The following table contains the density, minimum direct gap and effective electron mass of 17 crystals of space group C2 that contain oxygen. None of the values are measured. They were obtained from calculations with r2SCAN in VASP. The mean atomic mass is not a result of the calculations. It follows directly from the chemical formula.

```
crystal       mean atomic mass (u)  density (g/cm³)  minimum direct gap (eV)  electron mass (mₑ)
Ge2SnO6                      40.00              4.5                    3.359                0.40
Lu3Y3Ta2O14                  62.61              8.0                    4.106                1.21
Y3Ta2Al3O14                  42.43              5.1                    4.018                1.83
Pb3As2O8                     69.19              7.5                    3.923                1.22
Si2GeCO8                     22.40              3.2                    5.448                0.60
Cu5Au3O4                     81.05              9.2                    0.496                1.14
LuYSi2O7                     39.28              5.1                    5.358                0.51
CdGe2SnO7                    44.40              5.7                    2.724                0.27
Si3SnO8                      27.58              3.0                    4.248                0.72
Si2SnO6                      30.10              3.6                    4.269                0.58
MgGe3O7                      32.20              4.8                    3.745                0.32
B3AsO6                       20.33              3.2                    5.479                1.25
SnSiO4                       35.13              3.3                    3.670                0.61
Si2GeO6                      24.98              3.2                    5.582                0.52
MgZn2CdSi2O8                 32.26              4.5                    3.277                0.37
Ti2SnO6                      34.49              3.2                    4.181                1.87
HfWO5                        63.19              8.6                    2.872                2.33
```

A higher density usually goes together with a higher mean atomic mass in this table. A case that does not fit is that of Si2SnO6 and Ti2SnO6. The density is 3.6 g/cm³ for Si2SnO6 and 3.2 g/cm³ for Ti2SnO6, and the mean atomic mass is 30.10 u and 34.49 u, so the crystal with the higher density here has the lower mean atomic mass. Despite its heavier atoms, Ti2SnO6 has the lower density. Each atom of Ti2SnO6 takes up 17.727 Å³, while each atom of Si2SnO6 takes up 14.045 Å³, and this difference accounts for the result. The highest density in the table belongs to Cu5Au3O4 (9.2 g/cm³), while Si3SnO8 has the lowest (3.0 g/cm³). If the table is divided into the 7 crystals that contain silicon and the others, the mean density of the two groups is 3.7 g/cm³ and 6.0 g/cm³ respectively.